**Calculated densities of states near the Fermi level, crystals that contain nitrogen**

We calculate densities of states near the Fermi level for 9 crystals that contain nitrogen with LDA, running GPAW 26.7.0, and list the results below. The structures come from an earlier relaxation with r2SCAN, a different method from the one used here. Unlike the other columns, the mean atomic mass is read off the formula rather than computed.

\begin{tabular}{lrrr}
\hline
crystal & structure & DOS within 0.2 eV of the Fermi level (states/eV per atom) & mean atomic mass (u) \\
\hline
TaN & wurtzite & 0.223 & 97 \\
TaMo3CN & Cm & 0.574 & 82 \\
W3Mo2N5 & Cm & 0.529 & 81 \\
ZrWN2 & Pmma & 0.297 & 76 \\
HfTiN2 & P4/mmm & 0.402 & 64 \\
Zr3N2 & R-3c & 0.460 & 60 \\
AlWN2 & P3m1 & 0.670 & 60 \\
TiVWN3 & Imm2 & 0.611 & 54 \\
TiMoN & I4\_1md & 0.748 & 53 \\
\hline
\end{tabular}

The table shows the density of states near the Fermi level mostly running against the mean atomic mass: higher mean atomic mass, lower density of states near the Fermi level. TaMo3CN and HfTiN2 do not fit the tendency. With the higher mean atomic mass (82 u against 64 u), TaMo3CN still has the higher density of states near the Fermi level (0.574 states/eV per atom against 0.402 states/eV per atom). TiMoN has the highest density of states near the Fermi level in the table, at 0.748 states/eV per atom, and TaN the lowest, at 0.223 states/eV per atom. Averaged over the 3 crystals that contain molybdenum, the density of states near the Fermi level is 0.617 states/eV per atom, against 0.444 states/eV per atom for the rest.